This table holds calculated values of the density, volume per atom and density of states near the Fermi level for 16 crystals of two elements. All calculations used PBE and were run in GPAW 26.7.0.

```
crystal              density (g/cm³)  volume per atom (Å³)  DOS within 0.2 eV of the Fermi level (states/eV per atom)
Ta5Nb (Pmmm)                    14.9                18.576                                                        1.2
MnAu2 (I4/mmm)                  14.6                17.040                                                        0.3
WN (wurtzite)                   13.9                11.851                                                        0.7
TaC (zinc blende)               11.3                14.125                                                        0.4
AlW (WC type)                   11.2                15.666                                                        0.6
Ga2Pb (cubic Laves)              8.2                23.449                                                        0.4
FeSb2 (Pnnm)                     8.0                20.620                                                        0.8
Fe2As (P4/nmm)                   7.9                13.118                                                        0.9
ZrZn2 (cubic Laves)              7.3                16.776                                                        1.3
YCd2 (P6/mmm)                    7.1                24.556                                                        0.7
VGa2 (P6/mmm)                    7.1                14.934                                                        0.8
LaGa2 (P6/mmm)                   6.3                24.296                                                        0.5
LiZn3 (Fm-3m)                    5.9                14.339                                                        0.2
SrGe2 (I4/mmm)                   4.3                29.741                                                        0.5
Li5Sb (R32)                      2.4                18.390                                                        0.4
LiMg (CsCl type)                 1.3                20.190                                                        0.4
```

We see no clear connection between the density and the density of states near the Fermi level among these crystals. The mean density of states near the Fermi level is 0.3 states/eV per atom among the 3 crystals that contain lithium and 0.7 states/eV per atom among all others.